# Comparing electron affinity, minimum direct gap and ionisation energy among sheets that contain zirconium

Below, 9 sheets that contain zirconium are compared by their electron affinity, minimum direct gap and ionisation energy, each calculated with HSE06@PBE as implemented in GPAW. The crystal structures had been relaxed beforehand with r2SCAN+D3(BJ).

```
crystal	form	electron affinity (eV)	minimum direct gap (eV)	ionisation energy (eV)
ZrMo2O8	2 layers	4.962	5.1	10.0
ZrBrN	single layer	3.904	3.1	7.1
ZrHf4Se10	single layer	4.588	1.5	6.0
ZrSn3S8	single layer	5.446	2.3	7.3
ZrHfSe4	2 layers	4.713	1.3	6.0
ZrHfSe3S	single layer	4.766	1.5	6.2
ZrHfSn2S8	2 layers	4.997	2.6	7.2
ZrS2	3 layers	4.865	2.8	7.0
Zr2HfSe6	2 layers	4.702	2.1	6.0
```

At one end of the range sits ZrMo2O8, with a minimum direct gap of 5.1 eV. At the other end is ZrHfSe4, with 1.3 eV. The minimum direct gap and the ionisation energy tend to rise together, with a larger minimum direct gap generally accompanied by a higher ionisation energy. Not every crystal follows this pattern. Compare ZrBrN and ZrSn3S8, whose minimum direct gap values are 3.1 eV and 2.3 eV, respectively. Although the minimum direct gap of ZrBrN is larger, its ionisation energy (7.1 eV) is lower than that of ZrSn3S8 (7.3 eV).